# Computed minimum direct gap and electron affinity for films with (110) faces that contain carbon

The following table holds minimum direct gap and electron affinity of 10 films with (110) faces that contain carbon, as computed with r2SCAN in GPAW 26.7.0.

| crystal | crystal structure | film | minimum direct gap (eV) | electron affinity (eV) |
|---|---|---|---|---|
| CaC2(110) | I4/mmm | 10.8 Å | 2.1 | 3.33 |
| SiC(110) | zinc blende | 7.7 Å, H-capped | 2.6 | 2.82 |
| SnC(110) | zinc blende | 5.4 Å, H-capped | 2.8 | 2.23 |
| Si2GeC(110) | I-42d | 3.5 Å | 1.3 | 4.24 |
| HfSi2C3(110) | Cmc2_1 | 14.9 Å | 0.7 | 3.12 |
| C(110) | diamond | 18.9 Å, H-capped | 2.4 | 0.60 |
| Ge3C2(110) | Imm2 | 8.1 Å | 0.4 | 4.60 |
| TaC(110) | zinc blende | 6.8 Å | 0.3 | 4.05 |
| SrC2(110) | I4/mmm | 5.8 Å | 3.0 | 2.49 |
| Al4CO4(110) | Cmc2_1 | 9.6 Å | 0.4 | 3.77 |

For the electron affinity, Ge3C2(110) leads the table with 4.60 eV, and C(110) comes last with 0.60 eV. We see a general tendency for a larger electron affinity to go with a smaller minimum direct gap. Compare Si2GeC(110) with Al4CO4(110): the electron affinity of Si2GeC(110) is larger (4.24 eV against 3.77 eV), and still its minimum direct gap is larger, at 1.3 eV against 0.4 eV. The comparison of SrC2(110) with C(110) yields a further exception. Here SrC2(110) shows the larger electron affinity, 2.49 eV against 0.60 eV for C(110), and still its minimum direct gap is larger, namely 3.0 eV rather than 2.4 eV.